Comparing net spin moments per atom across crystals of space group P-6m2

The following table covers 10 crystals of space group P-6m2. It shows their calculated net spin moments per atom, obtained with PBEsol in SIESTA. Keep in mind that the mean atomic mass is fixed by the formula. It is not an outcome of the calculations.

\begin{tabular}{lrr}
\hline
crystal & net moment per atom (μB) & mean atomic mass (u) \\
\hline
ZrCo6Pt4Si2 & 0.62 & 99 \\
YFeNi3Pt & 0.66 & 86 \\
Co6WMo & 0.18 & 79 \\
NbCrSe2 & 1.07 & 76 \\
Fe2SiSn & 0.58 & 65 \\
Co3Ge2 & 0.39 & 64 \\
CrNi3 & 0.19 & 57 \\
MnIn2FeO6 & 0.86 & 44 \\
Y2MnCrO6 & 0.70 & 38 \\
NaMg14V & 0.21 & 26 \\
\hline
\end{tabular}

For the net spin moment per atom, the two ends of the range are NbCrSe2 and Co6WMo. NbCrSe2 sits at the top with 1.07 μB, and Co6WMo sits at the bottom with 0.18 μB. Put the net spin moment per atom column next to the mean atomic mass column and no pattern appears. In this set there is no clear link between them.